**Volumes per atom for a set of crystals of space group Amm2**

The table lists the volumes per atom of 8 crystals of space group Amm2, as calculated with MACE-MPA-0 in MACE. No calculation is involved in the mean atomic mass, which is given by the formula of each crystal.

```
crystal     mean atomic mass (u)  volume per atom (Å³)
Ge7Sn                       78.4                 24.77
Cd4SeS3                     78.1                 27.23
La4Se3O4                    77.9                 21.08
TlSn2SbO6                   66.0                 14.46
Ti3Al4Mo3                   53.9                 15.87
Zr3HfO8                     48.3                 11.65
Ti3MoCN3                    36.7                  9.76
Al8SiCS2N4                  23.5                 13.92
```

With 27.23 Å³, the volume per atom of Cd4SeS3 is the largest in the table. That of Ti3MoCN3, 9.76 Å³, is the smallest. In most cases, the volume per atom is larger where the mean atomic mass is higher. One departure is seen for Ge7Sn, whose mean atomic mass of 78.4 u is higher than the 78.1 u of Cd4SeS3, while its volume per atom of 24.77 Å³ is smaller than the 27.23 Å³ of Cd4SeS3.